**Formation energy and band gap for crystals of space group Fd-3m**

For 10 crystals of space group Fd-3m we ran PBE calculations in CP2K. The table shows the resulting formation energy and band gap. We list the mean atomic mass for reference. It is obtained from the formula alone.

| crystal | mean atomic mass (u) | formation energy (eV/atom) | band gap (eV) |
|---|---|---|---|
| Ti2C | 35.9 | -0.7141 | 0.000 |
| La2Si2O7 | 40.5 | -2.7613 | 3.544 |
| La2Zr2O7 | 52.0 | -3.4781 | 4.024 |
| V2Pb2O7 | 57.1 | -1.7758 | 0.151 |
| In2CO | 64.4 | 0.1212 | 0.000 |
| CsW2N6 | 65.0 | 0.3790 | 0.000 |
| CsW2O6 | 66.3 | -2.2441 | 0.000 |
| HfO2 | 70.2 | -3.3579 | 4.881 |
| SrSnSe2 | 91.1 | -1.1858 | 1.462 |
| MnTe2 | 103.4 | -0.2537 | 0.000 |

Crystals with a higher formation energy tend to have a smaller band gap, though not in every case. The tendency does not hold for SrSnSe2 and CsW2O6. The formation energy of SrSnSe2 is -1.1858 eV/atom and that of CsW2O6 is -2.2441 eV/atom, but the band gap of SrSnSe2 (1.462 eV) is larger than that of CsW2O6 (0.000 eV). Averaged over the 6 crystals that contain oxygen, the band gap is 2.100 eV, compared with 0.365 eV for the rest.